We collect here the density, formation energy and volume per atom of 8 crystals of three elements. rVV10 calculations in the unnamed code provide every value.

```
crystal   structure  density (g/cm³)  formation energy (eV/atom)  volume per atom (Å³)
Bi4SeS        P-3m1            8.334                     -0.1891                31.447
Sb4SeS        P-3m1            5.699                     -0.1234                29.045
Hf4Te5S3         Cm            6.994                     -1.0885                28.653
ZrSn3Se8       P2/m            5.545                     -0.5254                26.932
As4SeS        P-3m1            5.006                     -0.0446                22.706
TaWS4           R3m            7.121                     -1.0145                19.162
Zn3Sn5O8       P4mm            5.488                     -1.3138                17.354
Mg3Sn5O8       P4mm            4.759                     -1.7999                17.325
```

Crystals with a larger volume per atom tend to have a higher density as well. Sb4SeS and TaWS4 run against this trend: Sb4SeS has the larger volume per atom (29.045 Å³ against 19.162 Å³), yet its density is lower, 5.699 g/cm³ against 7.121 g/cm³. A crystal's density is its mean atomic mass over its volume per atom. For masses in u and volumes in Å³, the factor 1.6605 converts this ratio to g/cm³. Replacing one element by the next in its group raises the density each time: As4SeS 5.006 g/cm³, Sb4SeS 5.699 g/cm³, Bi4SeS 8.334 g/cm³. The density ranges from 4.759 g/cm³ for Mg3Sn5O8 to 8.334 g/cm³ for Bi4SeS.